This table gives calculated volume per atom and density for 13 crystals of two elements. The calculations used rSCAN and were run in GPAW 26.7.0. The mean atomic mass is not a calculated result. It follows from the formula.

```
crystal     structure  mean atomic mass (u)  volume per atom (Å³)  density (g/cm³)
TaW         CsCl type                   182                  16.8           18.027
BiSb        rock salt                   165                  32.3            8.514
AgPb        CsCl type                   158                  23.8           11.007
TiTa        CsCl type                   114                  17.4           10.942
ZnTe        rock salt                    96                  23.4            6.845
CdSe        rock salt                    96                  22.9            6.939
HfC       zinc blende                    95                  15.9            9.962
Nb3Al           Pm-3n                    76                  17.3            7.327
FeMo        CsCl type                    76                  13.7            9.172
ZnSe        rock salt                    72                  18.7            6.400
Li2Pt        P6_3/mmc                    70                  13.6            8.491
Be2Ge    antifluorite                    30                  12.9            3.892
SiC7            P-43m                    14                   6.8            3.414
```

There is a clear tendency here. Where the volume per atom is larger, the mean atomic mass is usually higher too. ZnTe and TaW are an exception. ZnTe has a larger volume per atom than TaW (23.4 Å³ and 16.8 Å³), but a lower mean atomic mass (96 u and 182 u).